### Minimum optical phonon frequency and basal-plane lattice thermal conductivity at 300 K for crystals that contain germanium

The table lists the minimum optical phonon frequency and basal-plane lattice thermal conductivity at 300 K of 6 crystals that contain germanium, calculated with PBEsol in the unnamed code. The column for mean atomic mass is taken from the formula of each crystal rather than calculated.

| crystal | min. optical phonon at Γ (cm⁻¹) | basal-plane lattice thermal conductivity at 300 K (W/(m K)) | mean atomic mass (u) |
|---|---|---|---|
| SiGe2C3 (P3m1) | 140.0 | 204.54 | 34.9 |
| SiGe2Sn3 (P3m1) | 40.3 | 30.08 | 88.2 |
| GeO2 (P4_12_12) | 69.5 | 4.65 | 34.9 |
| SiGe (P-6m2) | 51.4 | 43.59 | 50.4 |
| Si3Ge (R3m) | 89.8 | 72.25 | 39.2 |
| SiGe2Pb3 (P3m1) | 27.1 | 12.35 | 132.5 |

The minimum optical phonon frequency mostly runs against the mean atomic mass. A crystal whose mean atomic mass is higher usually has a lower minimum optical phonon frequency. An exception appears with Si3Ge, whose mean atomic mass of 39.2 u exceeds that of GeO2 (34.9 u). Its minimum optical phonon frequency, 89.8 cm⁻¹, is nevertheless higher than that of GeO2, 69.5 cm⁻¹.